For 7 films with (10-10) faces, the table gives work function, density of states near the Fermi level and net spin moment per atom. The values come from PBE calculations that I run in SIESTA. The geometries are those relaxed with PBEsol, a separate step with another method.

```
crystal         crystal structure    film  work function (eV)  DOS within 0.2 eV of the Fermi level (states/eV per atom)  net moment per atom (μB)
FeSb(10-10)             NiAs type  10.3 Å                 4.4                                                        1.2                       0.8
FeNi(10-10)                  R-3m   3.6 Å                 4.2                                                        1.2                       1.8
CoPd(10-10)                  R-3m   5.3 Å                 4.4                                                        1.1                       1.1
FeCo(10-10)                  R-3m   4.3 Å                 4.2                                                        1.1                       2.2
CrFeTe2(10-10)              P-3m1  10.4 Å                 4.4                                                        0.9                       1.1
MnCoS2(10-10)               P-3m1   5.7 Å                 5.0                                                        0.7                       0.3
MnCrTe2(10-10)              P-3m1   7.1 Å                 4.4                                                        0.6                       1.9
```

The net spin moment per atom and the work function mostly run against each other. A larger net spin moment per atom usually comes with a smaller work function. MnCrTe2(10-10) and FeNi(10-10) go against this: MnCrTe2(10-10) has the larger net spin moment per atom (1.9 μB against 1.8 μB), yet its work function is larger, 4.4 eV against 4.2 eV. Of all the crystals here, FeCo(10-10) comes out with the largest net spin moment per atom (2.2 μB), while MnCoS2(10-10) has the smallest (0.3 μB).